I calculated the product of resistivity and mean free path, Drude plasma energy, elastic constant C44 and lattice parameter a of 8 crystals of the CsCl type with LDA in VASP 6.6.1 and list the results in the table below.

```
crystal  resistivity × mean free path (×10⁻¹⁶ Ω m²)  Drude plasma energy (eV)  C44 (GPa)   a (Å)
NbV                                            3.49                       8.7       0.60  3.1107
ZnCu                                           6.89                       9.9     104.41  2.8771
AlNi                                           7.15                       7.4     133.01  2.8372
AlPd                                           7.88                       8.2      92.62  3.0215
CuPd                                           8.44                       6.1     108.97  2.9346
MgSc                                           9.75                       4.2      56.77  3.5150
TiRu                                          13.54                       5.2      93.62  3.0238
AlCo                                          16.14                       4.2     157.27  2.7987
```

Across the table, the elastic constant C44 and the lattice parameter a broadly move in opposite directions. An exception: CuPd has a higher elastic constant C44 than ZnCu (108.97 GPa against 104.41 GPa), yet its lattice parameter a of 2.9346 Å is larger than the 2.8771 Å of ZnCu. The lattice parameter a ranges from 2.7987 Å for AlCo to 3.5150 Å for MgSc.